# Net spin moment per atom and degree of spin polarisation near the Fermi level of crystals of three elements, calculated

The table below lists net spin moment per atom and degree of spin polarisation near the Fermi level for 9 crystals of three elements. All values were calculated with LDA in SIESTA 5.4.2. The crystal structures were relaxed beforehand with rVV10.

| crystal | net moment per atom (μB) | degree of spin polarisation (%) |
|---|---|---|
| CrPS3 (C2/m) | 0.579 | 16.31 |
| IrMoSe4 (P2/m) | 0.204 | 23.08 |
| MnPSe3 (C2/m) | 0.967 | 27.17 |
| Pt2MoS6 (C2/m) | 0.150 | 33.47 |
| CoPd5I2 (I4/mmm) | 0.481 | 55.05 |
| Cr2Pb2Te5 (P-3m1) | 0.700 | 64.68 |
| Mn2Pb2Te5 (P-3m1) | 0.902 | 72.67 |
| V2Pb2Te5 (P-3m1) | 0.461 | 92.45 |
| VPt2S6 (C2/m) | 0.113 | 93.82 |

The net spin moment per atom of MnPSe3 is the largest in the set (0.967 μB). The net spin moment per atom of VPt2S6 is the smallest (0.113 μB). No clear link between the net spin moment per atom and the degree of spin polarisation near the Fermi level appears in these results. For crystals that contain sulfur (3 of them), the average net spin moment per atom is 0.281 μB. For the others it is 0.619 μB.